The table below lists the electron affinity, ionisation energy and band gap of 15 films that contain aluminium, as calculated with HSE06@PBE in GPAW 26.7.0. The crystal structures had been relaxed beforehand with PBE.

<table>
<tr><th>crystal</th><th>crystal structure</th><th>film</th><th>electron affinity (eV)</th><th>ionisation energy (eV)</th><th>band gap (eV)</th></tr>
<tr><td>Al3As2P(010)</td><td>Imm2</td><td>12.0 Å</td><td>4.08</td><td>5.834</td><td>1.754</td></tr>
<tr><td>AlGa2As3(11-20)</td><td>P3m1</td><td>8.1 Å</td><td>3.76</td><td>5.495</td><td>1.737</td></tr>
<tr><td>AlGa2AsPN(010)</td><td>–</td><td>7 Å, As at the surface</td><td>3.42</td><td>5.919</td><td>2.497</td></tr>
<tr><td>Al2GaInP4(010)</td><td>Cm</td><td>9.9 Å</td><td>4.14</td><td>5.945</td><td>1.800</td></tr>
<tr><td>Al3AsP2(100)</td><td>I-4m2</td><td>9.9 Å</td><td>4.39</td><td>5.967</td><td>1.582</td></tr>
<tr><td>Al2O3(11-20)</td><td>R-3</td><td>4.8 Å</td><td>3.14</td><td>8.273</td><td>5.129</td></tr>
<tr><td>AlN(0001)</td><td>P6_3/mmc</td><td>18.8 Å</td><td>1.64</td><td>5.899</td><td>4.254</td></tr>
<tr><td>Al2CO(11-20)</td><td>P-6m2</td><td>6.9 Å</td><td>2.63</td><td>5.861</td><td>3.227</td></tr>
<tr><td>AlInP2(11-20)</td><td>R3m</td><td>6.1 Å</td><td>4.58</td><td>5.880</td><td>1.297</td></tr>
<tr><td>AlGa3As2P2(010)</td><td>Cm</td><td>6.0 Å</td><td>4.66</td><td>5.684</td><td>1.028</td></tr>
<tr><td>Al2GaInN4(100)</td><td>I-4</td><td>6.9 Å</td><td>4.38</td><td>5.502</td><td>1.121</td></tr>
<tr><td>YAl3N4(100)</td><td>C2/m</td><td>9.9 Å</td><td>2.32</td><td>4.644</td><td>2.321</td></tr>
<tr><td>GaAlAs2(100)</td><td>P-4m2</td><td>18.3 Å</td><td>3.88</td><td>5.480</td><td>1.601</td></tr>
<tr><td>Al2AsP(11-20)</td><td>P3m1</td><td>9.9 Å</td><td>3.62</td><td>5.972</td><td>2.350</td></tr>
<tr><td>CsAlBr4(001)</td><td>Pnma</td><td>5.1 Å</td><td>1.99</td><td>7.631</td><td>5.644</td></tr>
</table>

A larger electron affinity is, for the most part, accompanied by a smaller band gap. One departure concerns AlGa2AsPN(010) and YAl3N4(100). With an electron affinity of 3.42 eV, AlGa2AsPN(010) exceeds YAl3N4(100) (2.32 eV), while its band gap, at 2.497 eV, is larger than that of YAl3N4(100), at 2.321 eV. Another such case is that of Al2GaInP4(010) and AlGa2As3(11-20). The electron affinity of Al2GaInP4(010), 4.14 eV, is larger than that of AlGa2As3(11-20), 3.76 eV, whereas the band gap of Al2GaInP4(010) (1.800 eV) is larger than that of AlGa2As3(11-20) (1.737 eV). The mean electron affinity is 4.13 eV among the 7 crystals that contain phosphorus and 2.97 eV among those that do not.